Minimum direct gap and energy above the bulk for a set of sheets that contain tellurium

This table covers 9 sheets that contain tellurium. The columns give minimum direct gap and energy above the bulk, calculated with PBE+D3(BJ) using VASP 6.6.1.

| crystal | form | minimum direct gap (eV) | energy above the bulk (J/m²) |
|---|---|---|---|
| Sb2As2Te3Se3 | single layer | 0.51 | 0.634 |
| Mo3Te2S4 | single layer | 1.59 | 0.601 |
| Sc3BiTe5Se | 2 layers | 0.25 | 0.535 |
| Sb2As2Te5Se | single layer | 0.71 | 0.477 |
| SbAsTeSe2 | 3 layers | 0.32 | 0.464 |
| Sc2Te3 | 3 layers | 0.96 | 0.456 |
| Bi2Sb2Te2Se3S | 2 layers | 0.65 | 0.408 |
| GaInTeSe | 4 layers | 0.31 | 0.336 |
| Ga4Te2SeS | 3 layers | 0.92 | 0.314 |

The highest energy above the bulk belongs to Sb2As2Te3Se3. The lowest belongs to Ga4Te2SeS. No clear pattern links the energy above the bulk to the minimum direct gap in this set.